The table below lists the band gaps of 9 crystals of space group R-3 that contain oxygen, calculated with DD-r2SCANH in VASP 6.6.1. The crystal structures used in these calculations had previously been relaxed with r2SCAN. The column with the mean atomic mass is derived from the formula and not from any calculation.

```
crystal   mean atomic mass (u)  band gap (eV)
WSe3O12                   38.3           2.46
WSeO6                     44.9           2.84
W3SeO12                   51.4           3.23
LiNbO3                    29.6           6.51
KNbO3                     36.0           6.83
CsAlC2O6                  28.0           8.66
LiAlC2O6                  15.4           8.99
RbAlC2O6                  23.2           9.33
KAlC2O6                   18.6           9.38
```

A crystal with a higher mean atomic mass usually has a smaller band gap, with some exceptions. The trend does not hold for W3SeO12 and WSe3O12. Although the mean atomic mass of W3SeO12 is higher, at 51.4 u compared with 38.3 u, its band gap is larger: 3.23 eV against 2.46 eV. When one element is exchanged for the next member further down its group, as in KAlC2O6 9.38 eV, RbAlC2O6 9.33 eV, CsAlC2O6 8.66 eV, the band gap drops each time. Of all entries, KAlC2O6 shows the largest band gap and WSe3O12 the smallest, with values of 9.38 eV and 2.46 eV.